For each of 11 films with (10-10) faces that contain nickel, the table gives density of states near the Fermi level, work function and surface energy. These are PBE results obtained with CP2K.

| crystal | crystal structure | film | DOS within 0.2 eV of the Fermi level (states/eV per atom) | work function (eV) | surface energy (J/m²) |
|---|---|---|---|---|---|
| NiS(10-10) | NiAs type | 9.0 Å | 0.8 | 5.206 | 0.494 |
| Co2NiSi6(10-10) | P-3m1 | 6.6 Å | 0.5 | 4.792 | 1.837 |
| CoNi2Si6(10-10) | P-3m1 | 6.6 Å | 0.5 | 4.770 | 1.584 |
| NiCuTe2(10-10) | P-3m1 | 10.8 Å | 0.6 | 4.766 | 0.395 |
| Al3Ni2(10-10) | P-3m1 | 10.5 Å | 0.4 | 4.698 | 2.197 |
| NiSb(10-10) | NiAs type | 6.9 Å | 1.0 | 4.663 | 0.811 |
| NiPdSi(10-10) | P-62m | 15.9 Å | 0.3 | 4.561 | 1.761 |
| Ni2Ge(10-10) | P6_3/mmc | 10.5 Å | 0.7 | 4.515 | 1.509 |
| NiAuSn2(10-10) | P-3m1 | 10.9 Å | 0.6 | 4.372 | 0.763 |
| In3Ni2(10-10) | P-3m1 | 7.7 Å | 0.5 | 4.319 | 1.129 |
| AlNi(10-10) | R-3m | 7.1 Å | 0.6 | 4.242 | 1.440 |

Crystals with a higher surface energy mostly have a lower density of states near the Fermi level. Compare NiSb(10-10) and NiCuTe2(10-10): surface energy 0.811 J/m² against 0.395 J/m², density of states near the Fermi level 1.0 states/eV per atom against 0.6 states/eV per atom. Here the higher surface energy comes with a density of states near the Fermi level that is higher. Compared with NiAuSn2(10-10), Ni2Ge(10-10) too has the higher surface energy (1.509 J/m² against 0.763 J/m²) but a density of states near the Fermi level that is higher (0.7 states/eV per atom against 0.6 states/eV per atom).